# Density of states near the Fermi level and work function of films with (100) faces that contain oxygen

Listed below are 8 films with (100) faces that contain oxygen together with their density of states near the Fermi level and work function. These values were obtained from calculations with PBEsol performed in Quantum ESPRESSO.

| crystal | crystal structure | film | DOS within 0.2 eV of the Fermi level (states/eV per atom) | work function (eV) |
|---|---|---|---|---|
| NbMnO4(100) | I-4m2 | 5.8 Å | 0.142 | 5.79 |
| V2SO3(100) | – | 9 Å, S at the surface | 0.435 | 5.79 |
| VO2(100) | – | 9 Å, O at the surface | 0.420 | 5.70 |
| Ti3SeO5(100) | – | 14 Å, Se at the surface | 0.314 | 5.53 |
| Ir2SO3(100) | – | 9 Å, S at the surface | 0.494 | 5.38 |
| Cr2SeO3(100) | – | 9 Å, Se at the surface | 0.417 | 5.36 |
| TiWO4(100) | Pmma | 5.9 Å | 0.179 | 3.99 |
| TaNb3O8(100) | Cmmm | 10.4 Å | 0.367 | 3.86 |

For these crystals, the density of states near the Fermi level was not a useful guide to the work function, as the two showed no clear relation.